Band gaps of crystals that contain chlorine

This section reports the band gaps of 9 crystals that contain chlorine. The values were computed at the AM05 level using VASP 6.6.1. The structures were not relaxed at the level used here. They were relaxed beforehand with PBEsol. The mean atomic mass requires no calculation of the crystal. It is fixed by the composition.

| crystal | band gap (eV) | mean atomic mass (u) |
|---|---|---|
| GaCl3 (R-3c) | 1.829 | 44.0 |
| Cs4WSnCl12 (P4/mmm) | 0.000 | 70.0 |
| Li2Cl3 (R-3c) | 0.000 | 24.0 |
| AgCl (rock salt) | 0.824 | 71.7 |
| Mn2AsCl (P3m1) | 0.000 | 55.1 |
| Mn2SbCl (P3m1) | 0.000 | 66.8 |
| CaClF (P4/nmm) | 5.588 | 31.5 |
| K3MoCl6 (Fm-3m) | 1.232 | 42.6 |
| Cs4SnPbCl12 (P4/mmm) | 1.640 | 71.3 |

No clear trend connects the mean atomic mass with the band gap here.